**Table of mean nearest-neighbour distance and density for crystals that contain palladium**

Listed are 18 crystals that contain palladium and their mean nearest-neighbour distance and density. The calculations used PBEsol and were carried out in VASP. No calculation lies behind the mean atomic mass. It follows directly from the formula.

| crystal | structure | mean atomic mass (u) | mean nearest-neighbour distance (Å) | density (g/cm³) |
|---|---|---|---|---|
| HgPdPtTe3 | C2/m | 147.48 | 2.6606 | 10.185 |
| TaPdGe | P4/nmm | 120.00 | 2.5936 | 12.065 |
| PdSb2 | C2/c | 116.65 | 2.5919 | 7.883 |
| PdPtSi | Amm2 | 109.86 | 2.4370 | 12.898 |
| CuPdSn2 | Pmma | 101.85 | 2.6792 | 8.845 |
| InCuAgPd3 | P3m1 | 100.92 | 2.6560 | 11.028 |
| ZrPd | CsCl type | 98.82 | 2.8659 | 9.056 |
| ZnAlPdPt | Fmmm | 98.47 | 2.6502 | 11.690 |
| La2Zn3Pd4Ge3 | P6/mmm | 93.13 | 2.7129 | 8.602 |
| Ti2TaPd3Ge3 | Amm2 | 90.43 | 2.5394 | 9.794 |
| FeCoPd4 | Cm | 90.08 | 2.5857 | 11.047 |
| Cu2PdSn | Heusler | 88.06 | 2.6592 | 10.101 |
| PdSi | I4/mcm | 67.25 | 2.4255 | 5.802 |
| CoPd3Si3Ge | Pm | 66.88 | 2.3694 | 7.909 |
| CoPdSi | Pm | 64.48 | 2.3147 | 8.752 |
| PdCu3N | Pm-3m | 62.21 | 2.0702 | 9.239 |
| Sr2PdTeO6 | I4/m | 50.53 | 2.0966 | 6.331 |
| KPd2O3 | R-3m | 49.99 | 2.1257 | 5.061 |

The mean nearest-neighbour distance ranges from 2.0702 Å for PdCu3N to 2.8659 Å for ZrPd. In most pairs of crystals, the one with the higher mean atomic mass also has the larger mean nearest-neighbour distance. PdPtSi and Cu2PdSn go against this. Although PdPtSi has the higher mean atomic mass of the two (109.86 u and 88.06 u), its mean nearest-neighbour distance of 2.4370 Å is smaller than the 2.6592 Å of Cu2PdSn. The tendency also fails for TaPdGe and La2Zn3Pd4Ge3. With 120.00 u against 93.13 u, TaPdGe has the higher mean atomic mass, but its mean nearest-neighbour distance is smaller: 2.5936 Å compared with 2.7129 Å for La2Zn3Pd4Ge3.